Results for crystals of space group I-42m: density and lattice parameter a

For 14 crystals of space group I-42m, the density and lattice parameter a were calculated with CHGNet 0.3.0 in the chgnet package. The results follow. Mean atomic masses are taken from the formulas, not from the calculations.

```
crystal    mean atomic mass (u)  density (g/cm³)  a (Å)
LiHf2BiO6                  66.9            8.427   5.65
LaAl2BiO6                  49.8            7.440   5.36
LaLuAl2O6                  46.4            7.279   5.28
NaScHf2O6                  52.1            6.912   5.53
TiSn3O8                    44.3            6.401   5.06
In4CN2O                    64.4            6.353   5.06
La2WO6                     62.0            6.070   4.32
LaYAl2O6                   37.8            5.826   5.31
BaNbAl2O6                  38.0            5.667   5.41
Zr3TiO8                    37.5            5.428   5.10
LaScAl2O6                  33.4            5.344   5.25
KScTi2O6                   27.6            4.058   5.38
Si7Sn                      39.4            2.949   5.62
Si7Ge                      33.7            2.686   5.50
```

At the two ends of the range in lattice parameter a stand LiHf2BiO6, with 5.65 Å, and La2WO6, with 4.32 Å. Sorting by density gives no consistent order in lattice parameter a.